**Table of density and volume per atom for crystals of four elements**

This table gives the density and volume per atom for 11 crystals of four elements. The values come from calculations with PBE, done in GPAW.

| crystal | structure | density (g/cm³) | volume per atom (Å³) |
|---|---|---|---|
| ZrHf2TiO8 | P-4m2 | 7.802 | 11.07 |
| Ni3PtSi2Ge2 | Pm | 8.615 | 13.80 |
| VMo3Si4Ge4 | Imm2 | 7.157 | 14.34 |
| NiPtSiGe | Pm | 10.085 | 14.59 |
| Rb2TaNbO6 | I4mm | 5.282 | 17.00 |
| ScVSbP | P6_3mc | 5.522 | 18.69 |
| Ga6BiSbAs4 | P-4m2 | 5.496 | 26.40 |
| AlIn2SbAs2 | P3m1 | 4.953 | 29.52 |
| AlGa2In2Sb5 | Imm2 | 5.167 | 32.29 |
| Y3ZnTlAs4 | P-43m | 4.725 | 32.65 |
| GeBi2Te2Se2 | Pmm2 | 6.529 | 32.83 |

Most crystals with a higher density have a smaller volume per atom. The rule is not strict. The tendency fails for GeBi2Te2Se2 and Rb2TaNbO6. Of the two, GeBi2Te2Se2 has the higher density, with 6.529 g/cm³ against 5.282 g/cm³. But the volume per atom of GeBi2Te2Se2 is larger: 32.83 Å³ against 17.00 Å³. The atoms of GeBi2Te2Se2 are heavier on average than those of Rb2TaNbO6, at 129.1 u against 54.1 u. This outweighs the larger volume per atom of GeBi2Te2Se2. So GeBi2Te2Se2 is the denser crystal. If only the 3 crystals that contain silicon are counted, the mean density is 8.619 g/cm³. The other crystals give a mean of 5.684 g/cm³.